Crystals that contain lead: computed minimum direct gaps

Listed below are the minimum direct gaps of 12 crystals that contain lead. The values were calculated with ABINIT at the PW91 level. The geometries used here were obtained from an earlier relaxation with PBEsol. Unlike the other quantities, the mean atomic mass is fixed by the chemical formula and requires no calculation.

| crystal | mean atomic mass (u) | minimum direct gap (eV) |
|---|---|---|
| Li8PbO6 (R-3) | 24 | 2.70 |
| ZrTiPb2O6 (I4mm) | 65 | 2.66 |
| TiSnPb2O6 (Pmm2) | 68 | 2.14 |
| PbZrO3 (P4mm) | 69 | 2.68 |
| PbZrO3 (Amm2) | 69 | 2.94 |
| SnPbO3 (P4mm) | 75 | 2.15 |
| ZrHfPb2O6 (I4mm) | 78 | 2.66 |
| Cs2CdPbCl6 (P4/mmm) | 80 | 2.43 |
| CdPb3S4 (R-3m) | 108 | 0.61 |
| Cd2PbSe3 (Imm2) | 111 | 1.66 |
| HgPb3S4 (R-3m) | 119 | 0.57 |
| ZnPbTe2 (P-4m2) | 132 | 1.32 |

With 2.94 eV, the minimum direct gap of PbZrO3 (Amm2) is the largest in the set. The smallest minimum direct gap, 0.57 eV, is calculated for HgPb3S4. As a general tendency, crystals whose mean atomic mass is higher have a smaller minimum direct gap. One counterexample is found in ZrHfPb2O6, whose mean atomic mass is higher than that of TiSnPb2O6 (78 u against 68 u) while its minimum direct gap is larger (2.66 eV against 2.14 eV). A mean minimum direct gap of 2.56 eV is found for the 7 crystals that contain oxygen, and of 1.32 eV for the others.